# Substitution energy, maximum gap near the Fermi level and maximum atomic spin moment calculated for bismuth-doped crystals

The values in the table were obtained from r2SCAN calculations in VASP 6.6.1 and cover the substitution energy, maximum gap near the Fermi level and maximum atomic spin moment of 9 bismuth-doped crystals.

```
crystal,crystal structure,defect,substitution energy (eV),max. gap near the Fermi level (eV),max. spin moment of an atom (μB)
SiO2,P3_221,"Bi-doped, cell of 27 atoms",7.8,4.4,0.31
MgSe,rock salt,"Bi-doped, cell of 54 atoms",4.2,1.3,0.29
Sc2S3,Fddd,"Bi-doped, cell of 40 atoms",4.1,0.3,0.33
MnS,I-4m2,"Bi-doped, cell of 32 atoms",3.4,1.6,4.28
Si4SnC5,P3m1,"Bi-doped, cell of 40 atoms",3.1,0.3,0.29
ZrTiP2Cl2,–,"Bi-doped, sheet, cell of 36 atoms",3.0,0.7,0.12
Rb2MnS2,Ibam,"Bi-doped, cell of 30 atoms",3.0,0.9,4.36
Ge2SnO6,C2,"Bi-doped, cell of 36 atoms",2.5,1.6,0.20
CdSiP2,I-42d,"Bi-doped, cell of 40 atoms",2.5,0.5,0.20
```

Within this set, knowing the maximum gap near the Fermi level of a crystal said little about its substitution energy. Defects carried no charge in these calculations. Their energies were referenced to the pure elements, which served as the source and sink of the exchanged atoms.